This table contains calculated values of lattice parameter a and minimum optical phonon frequency for 9 crystals of space group P4/mmm that contain sulfur. All calculations were done in VASP using PBEsol.

| crystal | a (Å) | min. optical phonon at Γ (cm⁻¹) |
|---|---|---|
| MgSnTeS | 4.080 | -155.34 |
| Sn4Se3S | 4.161 | -39.90 |
| KLaHf2S6 | 4.898 | -100.79 |
| Zn2TeS | 3.805 | -112.75 |
| CaYPS | 3.964 | 119.08 |
| CaYSbS | 4.202 | 38.33 |
| Sn2TeS | 4.279 | -96.83 |
| Cd2TeS | 4.056 | -56.48 |
| CaYAsS | 4.029 | 107.65 |

A clear trend of the lattice parameter a with the minimum optical phonon frequency is not found for these crystals. The minimum optical phonon frequency ranges from -155.34 cm⁻¹ for MgSnTeS to 119.08 cm⁻¹ for CaYPS. The mean minimum optical phonon frequency is 88.35 cm⁻¹ for the 3 crystals that contain calcium and -93.68 cm⁻¹ for all other crystals in the table. Imaginary phonon frequencies appear in the table with a negative sign. Their presence shows that the structure cannot remain stable in this form.